We calculated effective electron mass and band gap for 7 crystals of three elements with revPBE, using Elk 10.4.9, and put the results in the table below. Before any of this, the crystal structures were relaxed using PBE. Just to be clear, the mean atomic mass comes from the formula, not from the calculations.

```
crystal	mean atomic mass (u)	electron mass (mₑ)	band gap (eV)
Cs2HBr (P4/mmm)	86.68	0.40	3.08
Cs2BrF (P4/mmm)	91.18	0.40	4.58
VCoSi (half-Heusler)	45.99	0.36	0.58
Cs2IBr (P4/mmm)	118.16	0.32	3.93
PbZrO3 (cubic perovskite)	69.28	0.28	2.40
HfPbO3 (cubic perovskite)	86.74	0.28	2.49
SnPbO3 (cubic perovskite)	74.78	0.23	1.05
```

There's a general trend here: the larger the band gap, the higher the mean atomic mass, more or less. It doesn't hold for Cs2HBr compared with HfPbO3. Its band gap is larger (3.08 eV against 2.49 eV), yet its mean atomic mass, at 86.68 u, is lower than that of HfPbO3, at 86.74 u. Of the crystals listed, 3 contain bromine. Their band gap averages 3.86 eV, against 1.63 eV for the remaining ones. The largest band gap in the table belongs to Cs2BrF, at 4.58 eV, and the smallest to VCoSi, at 0.58 eV.